Table of outward shift of the neighbours, maximum shift of a host atom and maximum gap near the Fermi level for lead vacancies

We calculated the outward shift of the neighbours, maximum shift of a host atom and maximum gap near the Fermi level of 10 lead vacancies with r2SCAN, using VASP, and list them in the following table.

| crystal | crystal structure | defect | mean outward shift of neighbours (Å) | max. shift of a host atom (Å) | max. gap near the Fermi level (eV) |
|---|---|---|---|---|---|
| Pb3TeSe2 | Immm | Pb vacancy (site 2 of 2), cell of 29 atoms | 0.0 | 0.18 | 0.959 |
| MgPb3Se4 | R-3m | Pb vacancy (site 2 of 2), cell of 31 atoms | 0.0 | 0.11 | 0.762 |
| CdPbTeSe | R3m | Pb vacancy, cell of 27 atoms | 0.1 | 0.16 | 0.801 |
| Sn2Pb3Te4Se | R3m | Pb vacancy (site 2 of 3), cell of 29 atoms | 0.1 | 0.18 | 0.828 |
| Pb5Se2S3 | R-3m | Pb vacancy (site 2 of 3), cell of 29 atoms | 0.1 | 0.17 | 0.928 |
| BaPbO3 | Imma | Pb vacancy, cell of 29 atoms | 0.1 | 0.33 | 0.360 |
| SnPb4Se3S2 | R-3m | Pb vacancy (site 2 of 2), cell of 29 atoms | 0.1 | 0.29 | 0.593 |
| Pb2SeS | R-3m | Pb vacancy, cell of 27 atoms | 0.1 | 0.18 | 0.961 |
| ZrTi2Pb3O9 | Pm | Pb vacancy (8-fold site), cell of 29 atoms | 0.2 | 0.72 | 1.507 |
| PbHBrO | Pnma | Pb vacancy, cell of 31 atoms | 0.2 | 0.98 | 3.203 |

The maximum shift of a host atom is usually larger where the outward shift of the neighbours is larger. The Pb vacancy in CdPbTeSe runs against this trend: its outward shift of the neighbours is larger than that of the Pb vacancy in Pb3TeSe2 (0.1 Å against 0.0 Å), yet its maximum shift of a host atom is smaller (0.16 Å against 0.18 Å). The Pb vacancy in PbHBrO has the largest maximum shift of a host atom (0.98 Å) and the Pb vacancy in MgPb3Se4 the smallest maximum shift of a host atom (0.11 Å). Averaged over the 7 crystals that contain selenium, the maximum shift of a host atom is 0.18 Å, against 0.68 Å for the rest.